# Table of maximum shift of a host atom, defect formation energy and outward shift of the neighbours for point defects in crystals that contain nitrogen

The table below lists the maximum shift of a host atom, defect formation energy and outward shift of the neighbours of 9 point defects in crystals that contain nitrogen, calculated with LDA in VASP 6.6.1.

```
crystal    crystal structure                                       defect  max. shift of a host atom (Å)  defect formation energy (eV)  mean outward shift of neighbours (Å)
ZrHfN2                 P-3m1   N vacancy (next to 6 Zr), cell of 31 atoms                           0.04                           4.2                                  0.04
HfTi2CN2               P-3m1                  C vacancy, cell of 23 atoms                           0.09                           1.2                                  0.09
ZrHfMoN3                P3m1    N vacancy (site 1 of 6), cell of 47 atoms                           0.04                           4.2                                  0.02
YSc5N6                  C2/m   N vacancy (next to 6 Sc), cell of 35 atoms                           0.10                           3.8                                  0.09
Si9Ge3N16                 P1  N vacancy (site 14 of 16), cell of 27 atoms                           0.20                           5.9                                 −0.06
HfSi2N4                   Pm    N vacancy (site 2 of 8), cell of 27 atoms                           0.45                           3.8                                 −0.04
YSc4InN6                Cmmm    N vacancy (site 1 of 4), cell of 23 atoms                           0.10                           2.3                                  0.03
WMo3N2                  Pmm2    W vacancy (site 1 of 2), cell of 23 atoms                           0.11                           1.1                                 −0.01
Si3N4                 P6_3/m    N vacancy (site 2 of 2), cell of 27 atoms                           0.21                           3.4                                 −0.11
```

- For the 3 crystals that contain silicon, the mean outward shift of the neighbours is −0.07 Å, while the other crystals average 0.04 Å.
- In general, where the maximum shift of a host atom is larger, the outward shift of the neighbours is smaller, with some exceptions.
- It does not hold for the N vacancy in YSc5N6 and the N vacancy in ZrHfMoN3. Here the crystal with the larger maximum shift of a host atom, the N vacancy in YSc5N6 (0.10 Å against 0.04 Å), is also the one whose outward shift of the neighbours is larger (0.09 Å against 0.02 Å).

Defect energies are given for neutral defects, with atoms exchanged with the pure elements.